The following table gives calculated volume per atom and band gap for 10 crystals of four elements. The calculations used r2SCAN as implemented in VASP 6.6.1.

```
crystal            volume per atom (Å³)  band gap (eV)
Zr2Hf2CN3 (Cm)                   12.029            0.0
Mg2ZnGe3S6 (P2/m)                18.318            0.0
BaSrSb2O6 (Cm)                   14.791            1.1
ReWMoSe9 (P3m1)                  30.961            0.0
CsLuCdTe3 (Cmcm)                 37.627            1.9
Sr2MnMoO6 (Fm-3m)                12.569            0.0
MgZn7Se2S6 (P3m1)                20.687            2.2
Si3GeC2N8 (Pm)                    9.256            2.1
Al3InAg4Te8 (C2)                 31.501            1.3
HfCrCN (Cm)                      10.616            0.0
```

The volume per atom ranges from 9.256 Å³ for Si3GeC2N8 to 37.627 Å³ for CsLuCdTe3. Across the table, the band gap and the volume per atom vary without a recognizable connection.